**Calculated elastic constant C11, Poisson's ratio and Young's modulus of crystals that contain germanium**

The values in this table are calculated elastic constant C11, Poisson's ratio and Young's modulus for 7 crystals that contain germanium, obtained with SevenNet-l3i5 as implemented in SevenNet.

```
crystal    structure  C11 (GPa)  Poisson's ratio  Young's modulus (GPa)
Mo2GeC         P-6m2     288.51           0.3488                  178.5
Zr4GeO10        R-3m     318.85           0.3483                  207.3
Mn3Ni3Ge2       R-3m     279.27           0.3923                  100.7
GeSnPbC         P3m1      85.38           0.3718                   38.8
Zr2SiGeO8        I-4     360.92           0.3318                  217.1
LiPd2Ge      Heusler     130.06           0.4224                   57.6
GePb        wurtzite      39.66           0.4407                   11.9
```

Crystals with a higher Young's modulus mostly have a lower Poisson's ratio. The tendency does not hold for Mn3Ni3Ge2 and GeSnPbC. Although the Young's modulus of Mn3Ni3Ge2, 100.7 GPa, is higher than that of GeSnPbC, 38.8 GPa, its Poisson's ratio of 0.3923 is higher than the 0.3718 of GeSnPbC. At 0.4407, the Poisson's ratio of GePb is the highest in the table. The lowest is that of Zr2SiGeO8, at 0.3318.